The table below lists band gap, mean nearest-neighbour distance and density for 10 crystals that contain oxygen. All values were calculated with revPBE in Quantum ESPRESSO. Keep in mind that revPBE usually overestimates volumes slightly. That makes the densities slightly too low.

```
crystal      structure  band gap (eV)  mean nearest-neighbour distance (Å)  density (g/cm³)
Ba2HfTiO6        Fm-3m           2.39                                 2.21            7.011
Ba2ZnMoO6        Fm-3m           2.29                                 2.16            6.325
LaAlO3            R-3c           4.13                                 2.05            6.251
AlInO3             R32           2.36                                 2.00            5.713
VInO4             Cmmm           0.62                                 1.93            5.388
ZnO        zinc blende           0.73                                 2.01            5.365
Ca2TaAlO6       P4/mmm           1.87                                 2.06            5.332
ScGaO3             R3c           3.61                                 1.98            4.854
SiO2            P6_222           5.75                                 1.63            2.353
TiO2            P3_221           3.35                                 1.83            2.174
```

Crystals with a higher density mostly have a larger mean nearest-neighbour distance as well. It is a tendency, not a strict rule. Compare AlInO3 with Ca2TaAlO6. AlInO3 has the higher density of the two, 5.713 g/cm³ against 5.332 g/cm³. Its mean nearest-neighbour distance is still smaller, 2.00 Å against 2.06 Å. For mean nearest-neighbour distance, Ba2HfTiO6 is at the top with 2.21 Å. SiO2 is at the bottom with 1.63 Å.